### Overview of the calculated density of states near the Fermi level, surface energy, mean nearest-neighbour distance and maximum atomic spin moment of films that contain nickel

Calculations with PBEsol, carried out in the unnamed code, provided the density of states near the Fermi level, surface energy, mean nearest-neighbour distance and maximum atomic spin moment of the 9 films that contain nickel given in the table.

```
crystal,crystal structure,film,DOS within 0.2 eV of the Fermi level (states/eV per atom),surface energy (J/m²),mean nearest-neighbour distance (Å),max. spin moment of an atom (μB)
Ni2Ag3(100),C2/m,3.8 Å,1.2,1.5,2.5620,0.50
NiPd(10-10),R-3m,5.4 Å,1.7,2.1,2.4759,0.94
Ni3Au2(10-11),R-3m,9.4 Å,1.4,1.5,2.4681,0.77
MnCoNiPt(110),Pmm2,6.4 Å,1.1,2.1,2.4633,3.57
Fe3CoNiPd(010),Amm2,7.3 Å,1.0,2.5,2.4412,2.94
FeNi3(311),Cu3Au type,5.3 Å,1.1,2.9,2.3845,3.05
Co2NiPd(11-20),R-3m,6.4 Å,1.3,2.3,2.3840,1.89
Co3Ni2Ru(11-20),P3m1,7.6 Å,1.4,2.9,2.3808,1.92
FeCoNi(100),I4mm,6.1 Å,1.0,2.8,2.3725,2.81
```

A mean surface energy of 2.7 J/m² is obtained for the 3 crystals that contain iron, compared with 2.1 J/m² for the rest. In general, a higher surface energy is accompanied by a smaller mean nearest-neighbour distance. One deviation from the trend is found when FeNi3(311) is compared with FeCoNi(100): with a higher surface energy (2.9 J/m² against 2.8 J/m²), FeNi3(311) nevertheless has a mean nearest-neighbour distance that is larger (2.3845 Å against 2.3725 Å).